Calculated density and volume per atom of crystals that contain selenium

The table lists the calculated density and volume per atom of 13 crystals that contain selenium, obtained at the MACE-MPA-0 level with MACE 0.3.16.

```
crystal        structure  density (g/cm³)  volume per atom (Å³)
Zr3HfSe8            R-3m            6.791                  22.1
Mg4Se3O              R3m            3.116                  23.3
GaAgTeSe          P4/mmm            6.784                  23.5
AlAuTeSe          P4/nmm            7.553                  23.7
YSe            rock salt            5.785                  24.1
Zn5Te2SeS2          C222            4.909                  24.5
Ga2Se3              Imm2            4.750                  26.3
HgPbSeS             Pmm2            7.703                  28.0
Ca3SiSe             P3m1            2.592                  29.1
GaInTeSe            Ima2            5.500                  29.5
Zn2CdHgTe2Se2       Cmm2            5.922                  30.0
Pb5Te4Se          I4/mmm            7.844                  34.4
CdHg6Te5Se2          R3m            7.090                  35.3
```

The largest volume per atom belonged to CdHg6Te5Se2 (35.3 Å³), the smallest to Zr3HfSe8 (22.1 Å³). In this table, the density and the volume per atom showed no clear relation to each other. Density equals the mean atomic mass divided by the volume per atom. With the mass in u and the volume in Å³, multiplying by 1.6605 gave the density in g/cm³. HgPbSeS and Pb5Te4Se had nearly the same density, 7.703 g/cm³ and 7.844 g/cm³, but clearly different volumes per atom: 28.0 Å³ and 34.4 Å³. Averaged over the 3 crystals that contain mercury, the volume per atom came to 31.1 Å³. For the others it was 26.1 Å³.